# Calculated densities of states near the Fermi level of crystals that contain aluminium

The table below lists the densities of states near the Fermi level of 8 crystals that contain aluminium, as calculated with rVV10 in VASP. The mean atomic mass is obtained from the formula, not from the computational results. Whether each of these crystals can actually be made is not settled by such calculations, and some are known only on paper.

| crystal | structure | DOS within 0.2 eV of the Fermi level (states/eV per atom) | mean atomic mass (u) |
|---|---|---|---|
| AlInTe2Se | R3m | 0.3 | 95.19 |
| Ta2Al3Ni | R-3m | 0.5 | 83.59 |
| AlGaIn2Se4 | I-42m | 0.0 | 80.28 |
| Al2Ge2Se5 | P-3m1 | 0.0 | 66.01 |
| AlGaSbN | R3m | 0.3 | 58.12 |
| AlAs2P | P-3m1 | 0.2 | 51.95 |
| Ti4AlSnC2 | P-6m2 | 0.4 | 45.15 |
| Al3Cu2 | P-3m1 | 0.3 | 41.61 |

For the 3 crystals that contain selenium, the density of states near the Fermi level averages 0.1 states/eV per atom. The other crystals have a mean value of 0.3 states/eV per atom. Knowing the density of states near the Fermi level of a crystal in the table gives little indication of its mean atomic mass.